# Table: volume per atom and formation energy of crystals that contain aluminium

This entry records the volume per atom and formation energy of 16 crystals that contain aluminium. The values came from PBE+D3(BJ) calculations run in CP2K 2026.2.

```
crystal,structure,volume per atom (Å³),formation energy (eV/atom)
AlB7P8,Imm2,16.3,0.16
Li2Al3Ga,Pmmm,16.8,0.12
Al3GaB4As4N4,P-6m2,15.1,-0.07
AlGaIn2Sb4,P-4m2,32.2,-0.07
Al2In2Sb3As,Cmm2,30.4,-0.09
AlInSbAs,Pmm2,28.8,-0.16
AlGa6Sb4As3,R3m,26.5,-0.17
Al2GaSbAs2,Imm2,24.8,-0.26
Al3Ga2SbAs4,R3m,24.2,-0.32
AlGaIn2P4,R3m,23.0,-0.35
Al4In4P7N,Cm,21.5,-0.35
Al2Ga3As4P,R3m,22.4,-0.38
LaAlTe3,I-4m2,36.4,-0.81
LiAlBr2Cl2,Cm,22.3,-1.62
AlGaO3,R-3,9.3,-2.46
Al2O3,Cmcm,8.2,-2.82
```

The largest volume per atom in the table was found for LaAlTe3, at 36.4 Å³. The smallest volume per atom was that of Al2O3, at 8.2 Å³. Comparing the formation energy with the volume per atom gave no clear pattern for this set. The mean volume per atom was 27.8 Å³ among the 6 crystals that contain antimony and 19.1 Å³ among the rest.